For 11 crystals that contain chromium, the Poisson's ratio, elastic constant C12 and elastic constant C44 were calculated with SevenNet-l3i5, using SevenNet, and are listed below.

```
crystal,structure,Poisson's ratio,C12 (GPa),C44 (GPa)
HfTi4CrN6,P3m1,0.33,181,76.1
CsLiCrO4,F-43m,0.34,24,15.8
TaCrN2,P-3m1,0.27,171,127.7
HfCrN2,P-6,0.40,202,49.4
V4CrN5,I4/m,0.40,183,23.0
CrFeB2,I4_1md,0.30,232,141.8
Zr4CrN5,I4/m,0.31,152,81.1
HfTiCrN3,P3m1,0.35,172,80.6
Cr2Ga,I4/mmm,0.39,140,61.0
Cr4FeCoB4,P4/m,0.31,201,200.3
CrMo3N4,P-3m1,0.42,282,14.5
```

As a tendency, the crystals with the higher Poisson's ratios have the lower elastic constants C44. The tendency does not hold for HfCrN2 compared with CsLiCrO4. Although the Poisson's ratio of HfCrN2 is higher, at 0.40 against 0.34, its elastic constant C44 of 49.4 GPa is higher than the 15.8 GPa of CsLiCrO4. The Poisson's ratio ranges from 0.27 for TaCrN2 to 0.42 for CrMo3N4.